### Films with (10-10) faces that contain nitrogen: work function, density of states near the Fermi level and mean nearest-neighbour distance

This screening covers 11 films with (10-10) faces that contain nitrogen. For each crystal, the work function, density of states near the Fermi level and mean nearest-neighbour distance were computed at the r2SCAN level using the unnamed code.

| crystal | crystal structure | film | work function (eV) | DOS within 0.2 eV of the Fermi level (states/eV per atom) | mean nearest-neighbour distance (Å) |
|---|---|---|---|---|---|
| ZrTa2N3(10-10) | P-62m | 13.7 Å | 4.8 | 0.335 | 2.09 |
| MoN(10-10) | P6_3/mmc | 5.0 Å | 4.5 | 0.446 | 2.08 |
| TiMoN2(10-10) | – | 7 Å, N at the surface | 4.3 | 0.555 | 2.06 |
| WMoN2(10-10) | P-3m1 | 9.8 Å | 4.3 | 0.365 | 2.11 |
| Ta5Nb10C6N9(10-10) | – | 7 Å, C at the surface | 4.2 | 0.534 | 2.15 |
| Ta5Nb10P6N9(10-10) | – | 7 Å, P at the surface | 4.2 | 0.592 | 2.26 |
| Ti3CN2(10-10) | P-3m1 | 10.5 Å | 3.9 | 0.344 | 2.01 |
| Hf2AlN(10-10) | P6_3/mmc | 13.7 Å | 3.9 | 0.529 | 2.38 |
| ZrN(10-10) | – | 8 Å, Zr at the surface | 3.6 | 0.358 | 2.23 |
| MgSc2N(10-10) | P6_3/mmc | 8.3 Å | 3.1 | 0.901 | 2.38 |
| Zr4S3N(10-10) | – | 12 Å, N at the surface | 2.9 | 0.468 | 2.48 |

The mean nearest-neighbour distance of Zr4S3N(10-10) is the largest in this set, at 2.48 Å. At the other end, Ti3CN2(10-10) has a mean nearest-neighbour distance of 2.01 Å. In this table, the mean nearest-neighbour distance mostly falls as the work function rises. A few crystals may depart from this.

The trend does not hold for WMoN2(10-10) and Ti3CN2(10-10). WMoN2(10-10) has a larger work function than Ti3CN2(10-10) (4.3 eV and 3.9 eV). Its mean nearest-neighbour distance of 2.11 Å is still larger than the 2.01 Å of Ti3CN2(10-10). Another exception is found for ZrTa2N3(10-10) and TiMoN2(10-10). The work function of ZrTa2N3(10-10) is larger, at 4.8 eV compared with 4.3 eV for TiMoN2(10-10). Yet the mean nearest-neighbour distance of ZrTa2N3(10-10) is larger, at 2.09 Å compared with 2.06 Å.